### Point defects in crystals that contain germanium compared by distance to the site's neighbours, substitution energy, change in volume per atom and density of states near the Fermi level

For 6 point defects in crystals that contain germanium, the distance to the site's neighbours, substitution energy, change in volume per atom and density of states near the Fermi level were calculated with PBE+D3(BJ), using CP2K. The results are collected in the table that follows.

| crystal | crystal structure | defect | mean distance to neighbours (Å) | substitution energy (eV) | change in volume (%) | DOS within 0.4 eV of the Fermi level (states/eV per atom) |
|---|---|---|---|---|---|---|
| Si3Ge2C | I-4m2 | P-doped, cell of 30 atoms | 2.42 | -2.144 | 3.26 | 0.141 |
| SiGeSn | P3m1 | In-doped, cell of 24 atoms | 2.71 | 0.658 | 1.62 | 0.116 |
| Ge3Sn | P3m1 | Bi-doped, cell of 36 atoms | 2.84 | 0.874 | 2.28 | 0.159 |
| SnGeSiC | R3m | As-doped, cell of 28 atoms | 2.20 | 1.619 | -0.60 | 0.131 |
| Ge3C | P3m1 | Bi-doped, cell of 32 atoms | 2.75 | 1.837 | 1.29 | 0.236 |
| Ge | diamond | C-doped, cell of 32 atoms | 2.10 | 2.151 | -3.68 | 0.045 |

Of all the entries, Bi-doped Ge3C shows the highest density of states near the Fermi level and C-doped Ge the lowest: 0.236 states/eV per atom against 0.045 states/eV per atom. There is a general tendency for the density of states near the Fermi level to be higher where the distance to the site's neighbours is larger. The tendency does not hold everywhere. For In-doped SiGeSn, the distance to the site's neighbours is 2.71 Å, above the 2.42 Å of P-doped Si3Ge2C, but the density of states near the Fermi level of In-doped SiGeSn, 0.116 states/eV per atom, is lower than that of P-doped Si3Ge2C, 0.141 states/eV per atom. The 3 crystals that contain carbon have a mean density of states near the Fermi level of 0.169 states/eV per atom, the others one of 0.107 states/eV per atom. These energies describe neutral defects, where atoms are exchanged with the pure elements.